We calculated the outward shift of the neighbours, maximum shift of a host atom and defect formation energy of 9 palladium vacancies with MACE-MPA-0 in MACE, and the table summarizes the results.

| crystal | crystal structure | defect | mean outward shift of neighbours (Å) | max. shift of a host atom (Å) | defect formation energy (eV) |
|---|---|---|---|---|---|
| TiPd5Si | P4/mmm | Pd vacancy (11-fold site), cell of 27 atoms | 0.0 | 0.083 | 1.917 |
| ThPd3 | P6_3/mmc | Pd vacancy (site 1 of 2), cell of 31 atoms | 0.0 | 0.130 | 1.819 |
| PdPt3Si4 | Pm | Pd vacancy, cell of 31 atoms | −0.1 | 0.206 | 1.712 |
| La3Pd4 | R-3 | Pd vacancy (site 1 of 3), cell of 27 atoms | 0.0 | 0.089 | 1.318 |
| Pd2Rh | CdI2 type | Pd vacancy, cell of 26 atoms | 0.0 | 0.046 | 1.238 |
| PdS2 | – | Pd vacancy, sheet, cell of 23 atoms | 0.0 | 0.112 | 1.158 |
| Ba2PdO3 | Immm | Pd vacancy, cell of 29 atoms | 0.3 | 0.321 | 1.093 |
| AuPd | R-3m | Pd vacancy, cell of 31 atoms | 0.0 | 0.054 | 0.976 |
| AlPd6BBi | P-6 | Pd vacancy (8-fold site), cell of 26 atoms | −0.1 | 0.252 | 0.906 |

The defect formation energy ranges from 0.906 eV for the Pd vacancy in AlPd6BBi to 1.917 eV for the Pd vacancy in TiPd5Si. Knowing the maximum shift of a host atom of a crystal in this table tells you little about its defect formation energy.

We treat only neutral defects, and the defect energies assume that atoms are exchanged with the pure elements.